We calculate the mean nearest-neighbour distance, electron affinity, ionisation energy and band gap of 10 films that contain gallium with PBEsol, using VASP 6.6.1, and collect the values in the table below.

| crystal | crystal structure | film | mean nearest-neighbour distance (Å) | electron affinity (eV) | ionisation energy (eV) | band gap (eV) |
|---|---|---|---|---|---|---|
| Al2Ga2In2As3P3(100) | – | 8 Å, P at the surface | 2.42 | 4.20 | 5.218 | 1.01 |
| GaInN2(100) | Pmn2_1 | 10.0 Å | 1.96 | 4.68 | 5.513 | 0.83 |
| GaAgO2(11-20) | P3m1 | 4.7 Å | 1.92 | 5.05 | 6.177 | 1.13 |
| GaInAs2(100) | Pmn2_1 | 12.4 Å | 2.48 | 4.11 | 5.003 | 0.90 |
| AlGaInP3(11-20) | P3m1 | 7.9 Å | 2.37 | 4.19 | 5.457 | 1.27 |
| GaSb(11-20) | wurtzite | 6.5 Å | 2.64 | 4.49 | 4.948 | 0.46 |
| LiGaO2(001) | I4_1/amd | 10.7 Å | 1.97 | 4.08 | 5.613 | 1.54 |
| AlGa3O6(0001) | – | 9 Å, Al at the surface | 1.88 | 3.81 | 6.902 | 3.09 |
| Ga4InAs2P3(11-20) | R3m | 7.9 Å | 2.37 | 4.10 | 5.176 | 1.07 |
| Al4GaAsP4(010) | Cm | 3.9 Å | 2.31 | 3.84 | 5.852 | 2.01 |

AlGa3O6(0001) has the largest band gap in the table, 3.09 eV, and GaSb(11-20) has the smallest, 0.46 eV. Crystals with a larger band gap tend to have a higher ionisation energy as well, though the relation is not strict.

An exception is Ga4InAs2P3(11-20): its band gap of 1.07 eV is larger than that of GaInN2(100) (0.83 eV), while its ionisation energy of 5.176 eV is lower than that of GaInN2(100) (5.513 eV). The same happens for LiGaO2(001) and GaAgO2(11-20). Here LiGaO2(001) has the larger band gap of the two, 1.54 eV against 1.13 eV for GaAgO2(11-20), and yet its ionisation energy is lower, at 5.613 eV compared with 6.177 eV. The 4 crystals that contain aluminium have a mean band gap of 1.84 eV, the others a mean of 0.99 eV.